# Mean nearest-neighbour distance and basal-plane lattice thermal conductivity at 300 K across crystals that contain magnesium

Here are 13 crystals that contain magnesium with their mean nearest-neighbour distance and basal-plane lattice thermal conductivity at 300 K. These values come from PET-OMat-S+D3(BJ) calculations run in UPET. Only the mean atomic mass is not a result of the calculations, since it is just the formula weight divided by the number of atoms.

| crystal | mean atomic mass (u) | mean nearest-neighbour distance (Å) | basal-plane lattice thermal conductivity at 300 K (W/(m K)) |
|---|---|---|---|
| Mg4ZnO5 (I4/mmm) | 24.26 | 2.104 | 22.20 |
| MgS (P6_3mc) | 28.18 | 2.434 | 22.18 |
| MgZn2S3 (R3m) | 41.87 | 2.346 | 17.11 |
| MgSe (wurtzite) | 51.64 | 2.560 | 15.30 |
| MgZn3SeS3 (R3m) | 49.45 | 2.367 | 14.00 |
| MgZnTe2 (P-4m2) | 86.22 | 2.684 | 10.68 |
| MgZn2Te2Se (I-4m2) | 81.54 | 2.586 | 8.16 |
| Mg3TeSe2 (I-4m2) | 59.74 | 2.607 | 8.13 |
| CaMg2As2 (P-3m1) | 47.71 | 2.711 | 7.10 |
| SrMg2Sb2 (P-3m1) | 75.95 | 2.955 | 6.90 |
| MgZn2TeSe2 (P3m1) | 73.43 | 2.516 | 6.44 |
| RbMgSb (P4/nmm) | 77.18 | 3.172 | 4.09 |
| NaMgSb (P4/nmm) | 56.35 | 2.951 | 3.09 |

The highest basal-plane lattice thermal conductivity at 300 K in the table belongs to Mg4ZnO5 (22.20 W/(m K)). The lowest belongs to NaMgSb (3.09 W/(m K)). There is a general tendency for the basal-plane lattice thermal conductivity at 300 K to be lower when the mean nearest-neighbour distance is larger, but it is a tendency, not a strict rule.

For MgZnTe2 and MgZn2TeSe2, the mean nearest-neighbour distance is 2.684 Å and 2.516 Å, and the basal-plane lattice thermal conductivity at 300 K is 10.68 W/(m K) and 6.44 W/(m K). Here the crystal with the larger mean nearest-neighbour distance has the higher basal-plane lattice thermal conductivity at 300 K, against the tendency. Splitting the table helps here: 3 crystals contain sulfur, with a mean basal-plane lattice thermal conductivity at 300 K of 17.76 W/(m K), while the others average 9.21 W/(m K).